For this table we calculated the band gaps of 7 crystals of space group R3c, using G0W0@PBE as implemented in VASP. The structures used here were relaxed beforehand with r2SCAN. Keep in mind that the mean atomic mass comes from the chemical formula, not from the calculations.

```
crystal,mean atomic mass (u),band gap (eV)
ScAlO3,23.99,7.236
LiNbO3,29.57,5.100
AlInO3,37.96,4.106
AlGaS3,38.58,2.503
TiRuO3,39.39,1.033
GaInO3,46.51,3.090
AlInS3,47.60,2.446
```

- On the whole, mean atomic mass and band gap move in opposite directions here: a higher mean atomic mass usually comes with a smaller band gap.
- One exception is GaInO3. Its mean atomic mass is higher than that of AlGaS3 (46.51 u against 38.58 u), yet its band gap is larger (3.090 eV against 2.503 eV).
- The band gap spans from 1.033 eV for TiRuO3 up to 7.236 eV for ScAlO3.